Crystals of four elements: computed mean nearest-neighbour distance and density

Here are the calculated mean nearest-neighbour distance and density for 14 crystals of four elements, obtained with PBEsol in CP2K.

| crystal | structure | mean nearest-neighbour distance (Å) | density (g/cm³) |
|---|---|---|---|
| Li3ZnPt3Ge | Pmm2 | 2.6181 | 11.005 |
| LuScTa2O8 | P2 | 1.9526 | 8.284 |
| ZrTi2Pb3O9 | Pmm2 | 2.0429 | 7.821 |
| Hf2SiGeO8 | P2/m | 1.9020 | 7.654 |
| Al5NiCuPt2 | P3m1 | 2.4736 | 7.305 |
| Ca2ZrHfTe6 | P2_1/c | 2.9161 | 6.107 |
| Ba2ZrTiO6 | Pmm2 | 2.1465 | 6.037 |
| ScGa2InO6 | R3 | 2.0124 | 5.934 |
| Ca2TaAlO6 | I4/m | 2.0179 | 5.753 |
| NbCuBr2F | P2/m | 2.3596 | 5.542 |
| Y3Sc2AlN6 | Cm | 2.2201 | 5.163 |
| LiCuAgS2 | I-4m2 | 2.4484 | 5.125 |
| AlGaIn2As4 | P3m1 | 2.5399 | 4.977 |
| MgSc4P4O | P-43m | 2.2059 | 3.058 |

In this table the mean nearest-neighbour distance and the density show no clear relation.